The elastic constant C12 and refractive index of crystals that contain zinc compared

Consider the 7 crystals that contain zinc in the table below, whose elastic constant C12 and refractive index have been obtained from PBE+D3(BJ) calculations run in VASP.

```
crystal	structure	C12 (GPa)	long-wavelength refractive index
ZnSe	zinc blende	51.76	2.689
ZnSe	wurtzite	49.40	2.663
ZnSnO2	P4mm	83.94	2.478
ZnGeBr6	R3	17.78	2.224
ZnSnBr6	R3	15.04	2.112
ZnCl2	R-3m	30.62	1.887
ZnCl2	P4_2/nmc	2.57	1.775
```

As a rule, though not without exceptions, a higher refractive index goes together with a higher elastic constant C12 in this table. One exception is ZnSe (zinc blende) compared with ZnSnO2. Its refractive index of 2.689 exceeds the 2.478 of ZnSnO2, while its elastic constant C12 of 51.76 GPa is lower than the 83.94 GPa of ZnSnO2.